**Results for crystals of space group Pm-3m: net spin moments per atom**

The table lists the net spin moments per atom of 21 crystals of space group Pm-3m, which I calculated with PBE in FLEUR MaX-R8.1. The crystal structures had been relaxed with PBEsol before these calculations. I list the mean atomic mass for reference. It comes from the formula, not from the calculations.

```
crystal   mean atomic mass (u)  net moment per atom (μB)
Mn3PdN                      57                      1.77
Ho3YN4                      80                      1.50
DyRh3C                      97                      0.99
Mn3SnC                      59                      0.61
Cr4C3N                      32                      0.67
Fe13Si3                     51                      1.42
Cr4CN3                      33                      0.81
Fe3NiP                      51                      1.43
Fe13Sn3                     68                      1.78
Mn4Te3Se                    85                      0.00
HfCr3N4                     49                      1.02
Mn3CuC                      48                      1.38
CeB6                        29                      0.09
GaFe3C                      50                      0.63
ErRh3C                      98                      0.56
MgCo3C                      43                      0.19
Fe3PdN                      58                      1.60
Fe13Ge3                     59                      1.55
LaNd3S4                     87                      1.38
Mn3CuN                      48                      1.00
ZnFe3C                      49                      0.81
```

The net spin moment per atom ranges from 0.00 μB for Mn4Te3Se to 1.78 μB for Fe13Sn3. In this table I see no clear relation between the net spin moment per atom and the mean atomic mass. DyRh3C and Mn3CuN are almost equal in net spin moment per atom, at 0.99 μB and 1.00 μB. Their mean atomic masses, 97 u and 48 u, are clearly apart. In the series Fe13Si3 1.42 μB, Fe13Ge3 1.55 μB, Fe13Sn3 1.78 μB, where one element moves down a group, the net spin moment per atom rises at each step.